# Calculated values of mean nearest-neighbour distance and formation energy for crystals of space group I4/mcm

Here we gather the calculated mean nearest-neighbour distance and formation energy of 11 crystals of space group I4/mcm. Every value was obtained with PBE using GPAW.

```
crystal  mean nearest-neighbour distance (Å)  formation energy (eV/atom)
In2Cu                                  2.812                     -0.0110
In2Ni                                  2.746                     -0.1266
HfPdGe2                                2.724                     -0.4568
Ga2Pd                                  2.672                     -0.4358
Nb5Ge3                                 2.672                     -0.5020
Ca5Ge3H                                2.579                     -0.6248
Ta5Si3                                 2.574                     -0.6131
Nb5Si3                                 2.573                     -0.6948
Ti5Si3                                 2.556                     -0.7189
PbS2                                   2.434                     -0.2999
KAuF4                                  2.111                     -1.7433
```

The formation energy ranges from -1.7433 eV/atom for KAuF4 up to -0.0110 eV/atom for In2Cu, so these two crystals mark the lowest and the highest formation energy in the table. If we order the crystals by mean nearest-neighbour distance, we see that those with a larger mean nearest-neighbour distance mostly also have a higher formation energy, though not in every case. Compare Ca5Ge3H with PbS2: Ca5Ge3H has the larger mean nearest-neighbour distance, 2.579 Å against 2.434 Å, while its formation energy of -0.6248 eV/atom is lower than the -0.2999 eV/atom of PbS2.